This table covers 10 films with (10-10) faces. For each crystal it gives the surface energy and electron affinity. The values come from calculations with r2SCAN+rVV10, run in the unnamed plane-wave code.

```
crystal            crystal structure    film  surface energy (J/m²)  electron affinity (eV)
ZrGe2O6(10-10)                 P-31m  12.7 Å                    1.9                   4.088
RbFeCl3(10-10)              P6_3/mmc  12.2 Å                    0.2                   3.744
AlInCu2O4(10-10)               P-3m1   8.1 Å                    0.9                   4.202
CdS(10-10)                  wurtzite  10.7 Å                    0.5                   4.363
K2Ge2Pb2O7(10-10)                P-3  10.0 Å                    0.8                   2.235
AlP(10-10)                  wurtzite  10.0 Å                    1.0                   3.792
In6SbAs2P3(10-10)               P31m  12.8 Å                    0.6                   3.987
SiGe2Pb3C6(10-10)               P31m   5.2 Å                    1.1                   4.480
SrNiO3(10-10)                 P6_3mc   4.6 Å                    0.9                   2.683
AlInO3(10-10)               P6_3/mmc   8.5 Å                    1.3                   3.974
```

Among these crystals, the surface energy is highest for ZrGe2O6(10-10) (1.9 J/m²). It is lowest for RbFeCl3(10-10) (0.2 J/m²). No clear link between the electron affinity and the surface energy appears in this table. The mean surface energy is 1.3 J/m² for the 3 crystals that contain germanium. It is 0.8 J/m² for all other crystals. RbFeCl3(10-10) has an electron affinity of 3.744 eV, close to the 3.792 eV of AlP(10-10). Its surface energy of 0.2 J/m² is clearly apart from the 1.0 J/m² of AlP(10-10).